# The density of states near the Fermi level, lattice parameter a and density of crystals of space group I4/mmm that contain nitrogen

This table gives calculated density of states near the Fermi level, lattice parameter a and density for 12 crystals of space group I4/mmm that contain nitrogen. The method is LDA, and the program is SIESTA 5.4.2. The mean atomic mass in the table follows from the formula alone and needs no calculation.

```
crystal,mean atomic mass (u),DOS within 0.2 eV of the Fermi level (states/eV per atom),a (Å),density (g/cm³)
Hf3C2N,96,0.195,3.2100,13.557
Hf4TiN5,83,0.328,3.1265,12.765
Zr2Hf3N5,79,0.303,3.1749,11.541
Hf2Ru3N5,73,0.732,3.0543,11.944
Hf2Mo3N5,71,0.452,3.0726,11.420
Hf2Nb3N5,71,0.389,3.1062,10.924
Zr3Hf2N5,70,0.304,3.1862,10.170
Mo4N3,61,0.876,4.2217,9.465
Zr3C2N,52,0.226,3.2605,7.034
SrN2,39,0.484,3.7174,4.475
Ti2NbN3,38,0.409,3.0125,6.628
Ti3C2N,30,0.260,2.9992,5.269
```

As a rule, though not without exceptions, a higher mean atomic mass goes with a higher density in this table. The tendency does not hold for Zr2Hf3N5 and Hf2Ru3N5. The mean atomic mass of Zr2Hf3N5 is higher (79 u against 73 u), but its density is lower (11.541 g/cm³ against 11.944 g/cm³). Why is Zr2Hf3N5 the less dense crystal despite its heavier atoms? Its atoms take up more room, 11.337 Å³ per atom compared with 10.152 Å³ for Hf2Ru3N5. Since density is mean atomic mass divided by volume per atom, this accounts for the difference. Averaged over the 7 crystals that contain hafnium, the density is 11.760 g/cm³. For the remaining crystals it is 6.574 g/cm³. Of all entries, Hf3C2N shows the highest density and SrN2 the lowest density. The density grows step by step along Ti3C2N 5.269 g/cm³, Zr3C2N 7.034 g/cm³, Hf3C2N 13.557 g/cm³, where a single element moves down its group.